## Films with (001) faces that contain sulfur: surface energy and mean nearest-neighbour distance

The table lists the surface energy and mean nearest-neighbour distance of 12 films with (001) faces that contain sulfur, which we calculate with PET-OMat-S in UPET.

```
crystal         crystal structure    film  surface energy (J/m²)  mean nearest-neighbour distance (Å)
Ru2Sb2TeS(001)               P2_1   6.0 Å                   1.34                                2.426
FeAsS(001)                 P2_1/c   5.3 Å                   0.87                                2.216
MnS2(001)                    Pa-3   5.5 Å                   0.79                                2.252
VS(001)                      Pnma   5.7 Å                   0.75                                2.339
PdSbS(001)                  P2_13  12.5 Å                   0.39                                2.507
MgS(001)                rock salt  15.5 Å                   0.39                                2.578
ZnS(001)                 P4_2/mnm   3.8 Å                   0.37                                2.217
SnS2(001)                   Fd-3m   7.8 Å                   0.29                                2.537
MoSBr(001)                  F-43m   5.0 Å                   0.24                                2.463
CdSbS2Cl(001)                Pnma  19.2 Å                   0.22                                2.539
CuS2(001)                    Pa-3   5.7 Å                   0.12                                2.164
BiS2(001)                    C2/m  13.2 Å                   0.10                                2.423
```

The surface energy ranges from 0.10 J/m² for BiS2(001) to 1.34 J/m² for Ru2Sb2TeS(001). Across the table, the surface energy gives no clear guide to the mean nearest-neighbour distance.